Calculated distance to the site's neighbours and change in volume per atom of aluminium-doped crystals

For 12 aluminium-doped crystals, the distance to the site's neighbours and change in volume per atom were calculated with PET-OMAD-S, using UPET 0.3.1. The values are given in the table below.

```json
[
  {"crystal": "MgCd", "crystal structure": "Pmma", "defect": "Al-doped, cell of 32 atoms", "mean distance to neighbours (Å)": 3.0604, "change in volume (%)": -0.384},
  {"crystal": "Mg5CdTe6", "crystal structure": "C2", "defect": "Al-doped, cell of 36 atoms", "mean distance to neighbours (Å)": 2.8550, "change in volume (%)": -0.453},
  {"crystal": "Pt3Pb", "crystal structure": "Cu3Au type", "defect": "Al-doped, cell of 32 atoms", "mean distance to neighbours (Å)": 2.7759, "change in volume (%)": -1.580},
  {"crystal": "Nb5Si3", "crystal structure": "P6_3/mcm", "defect": "Al-doped, cell of 32 atoms", "mean distance to neighbours (Å)": 2.7746, "change in volume (%)": 0.557},
  {"crystal": "ZrPdAs", "crystal structure": "P-62m", "defect": "Al-doped, cell of 27 atoms", "mean distance to neighbours (Å)": 2.7062, "change in volume (%)": 0.267},
  {"crystal": "ZrNi3", "crystal structure": "P6_3/mmc", "defect": "Al-doped, cell of 24 atoms", "mean distance to neighbours (Å)": 2.6512, "change in volume (%)": 1.825},
  {"crystal": "SiSn", "crystal structure": "P3m1", "defect": "Al-doped, cell of 24 atoms", "mean distance to neighbours (Å)": 2.5109, "change in volume (%)": 0.600},
  {"crystal": "Si", "crystal structure": "Ia-3", "defect": "Al-doped, cell of 32 atoms", "mean distance to neighbours (Å)": 2.4598, "change in volume (%)": 0.399},
  {"crystal": "CaSi2", "crystal structure": "CdI2 type", "defect": "Al-doped, cell of 27 atoms", "mean distance to neighbours (Å)": 2.4295, "change in volume (%)": 0.451},
  {"crystal": "Si2Ge2SnC", "crystal structure": "Cm", "defect": "Al-doped, cell of 36 atoms", "mean distance to neighbours (Å)": 2.3200, "change in volume (%)": -1.564},
  {"crystal": "ScN", "crystal structure": "rock salt", "defect": "Al-doped, cell of 32 atoms", "mean distance to neighbours (Å)": 2.1734, "change in volume (%)": -1.472},
  {"crystal": "SiGeO4", "crystal structure": "P-42_1m", "defect": "Al-doped, cell of 24 atoms", "mean distance to neighbours (Å)": 1.8830, "change in volume (%)": -0.366}
]
```

Of the crystals listed, Al-doped MgCd has the largest distance to the site's neighbours, at 3.0604 Å, and Al-doped SiGeO4 the smallest, at 1.8830 Å. No consistent connection is found between the change in volume per atom and the distance to the site's neighbours of the crystals listed. For the 6 crystals that contain silicon, the mean distance to the site's neighbours is 2.3963 Å. For the remaining crystals it is 2.7037 Å.